# Surface energy and mean nearest-neighbour distance in a set of films with (0001) faces

This section reports calculated surface energy and mean nearest-neighbour distance for 10 films with (0001) faces. All values come from PET-MAD-S 1.6 calculations carried out in UPET.

| crystal | crystal structure | film | surface energy (J/m²) | mean nearest-neighbour distance (Å) |
|---|---|---|---|---|
| Lu(0001) | hcp | 16.1 Å | 1.24 | 3.361 |
| Li(0001) | R-3m | 14.9 Å | 0.52 | 3.058 |
| Au(0001) | P6_3/mmc | 7.2 Å | 0.80 | 2.917 |
| Ti3Sn(0001) | P6_3/mmc | 9.4 Å | 1.69 | 2.817 |
| Li3Bi(0001) | P6_3/mmc | 17.0 Å | 0.39 | 2.746 |
| TaSiGe(0001) | P3_212 | 13.4 Å | 1.97 | 2.600 |
| Ti(0001) | P6/mmm | 3.7 Å | 2.09 | 2.599 |
| TaSi2(0001) | P6_222 | 8.8 Å | 2.26 | 2.555 |
| VSi2(0001) | P6_422 | 8.4 Å | 2.35 | 2.458 |
| Zr3N2(0001) | R-3c | 5.2 Å | 2.58 | 2.093 |

Taken as a whole, the table suggests that a lower surface energy usually accompanies a larger mean nearest-neighbour distance. An exception is Lu(0001) compared with Li3Bi(0001): although the mean nearest-neighbour distance of Lu(0001) is larger (3.361 Å against 2.746 Å), its surface energy is higher (1.24 J/m² against 0.39 J/m²). Among the crystals that contain silicon, 3 in all, the mean surface energy comes to 2.19 J/m², whereas the other entries give a mean of 1.33 J/m². The highest surface energy in the table belongs to Zr3N2(0001) (2.58 J/m²). The lowest surface energy belongs to Li3Bi(0001) (0.39 J/m²).